# Density and lattice parameter c of crystals of space group I4mm

VASP was used with SOGGA for all entries. The table holds density and lattice parameter c. It covers 8 crystals of space group I4mm.

```
crystal      density (g/cm³)  c (Å)
Ba2Ca2BiPS               4.6  17.31
Ba2Ca2BiAsS              4.8  17.47
Ba2Ca2BiSbS              5.0  17.85
Zr4Ti4ZnAg3              7.2  18.44
Zr4Ti4CuAg3              7.3  18.36
Zr4Ti4CdAg3              7.4  18.69
Zr4Ti4Ag3Hg              8.0  18.59
Zr4Ti4Ag3Au              8.1  18.41
```

The top value of the lattice parameter c belongs to Zr4Ti4CdAg3: 18.69 Å. The bottom value belongs to Ba2Ca2BiPS: 17.31 Å. Compare the lattice parameter c with the density. Crystals with a larger lattice parameter c mostly have a higher density too. This is a tendency, not a rule. Not every pair fits. Zr4Ti4CdAg3 has the larger lattice parameter c, 18.69 Å compared with 18.41 Å for Zr4Ti4Ag3Au. Its density, 7.4 g/cm³, is lower than the 8.1 g/cm³ of Zr4Ti4Ag3Au. The mean lattice parameter c is 17.54 Å for the 3 crystals that contain sulfur. It is 18.50 Å for the remaining ones. One element moves down its group in Ba2Ca2BiPS 17.31 Å, Ba2Ca2BiAsS 17.47 Å, Ba2Ca2BiSbS 17.85 Å. Each step raises the lattice parameter c.